The table below holds the minimum direct gap, maximum zone-centre phonon frequency without LO shift and mean nearest-neighbour distance of 10 crystals that contain cadmium, obtained from r2SCAN calculations performed in GPAW 26.7.0. The mean atomic mass is not a calculated result but follows from the chemical formula.

\begin{tabular}{lrrrrr}
\hline
crystal & structure & minimum direct gap (eV) & max. phonon at Γ, no LO shift (cm⁻¹) & mean atomic mass (u) & mean nearest-neighbour distance (Å) \\
\hline
Cd2HgS3 & I-4m2 & 0.912 & 282.5 & 87 & 2.548 \\
ZnCdTe2 & P-4m2 & 1.378 & 168.9 & 108 & 2.700 \\
Cd2SeS & R3m & 1.123 & 263.2 & 84 & 2.570 \\
MgCdTeSe & Pmm2 & 1.704 & 265.4 & 86 & 2.667 \\
NaAlCd2Te4 & I-42m & 1.665 & 307.9 & 98 & 2.727 \\
HgCdSe2 & P-4m2 & 0.197 & 177.4 & 118 & 2.661 \\
CdPbS2 & P-4m2 & 1.652 & 262.1 & 96 & 2.634 \\
ZnCdHgSe3 & P3m1 & 0.426 & 216.3 & 103 & 2.556 \\
Na2CdSnSe3S & Cm & 1.479 & 324.6 & 68 & 2.560 \\
MgCdHgTe3 & P3m1 & 0.789 & 254.3 & 120 & 2.819 \\
\hline
\end{tabular}

At the extremes of maximum zone-centre phonon frequency without LO shift lie Na2CdSnSe3S, with 324.6 cm⁻¹, and ZnCdTe2, with 168.9 cm⁻¹. Crystals with a higher mean atomic mass tend to have a lower maximum zone-centre phonon frequency without LO shift. Compared with Cd2SeS, NaAlCd2Te4 has a higher mean atomic mass, 98 u against 84 u, and nevertheless a higher maximum zone-centre phonon frequency without LO shift, 307.9 cm⁻¹ against 263.2 cm⁻¹.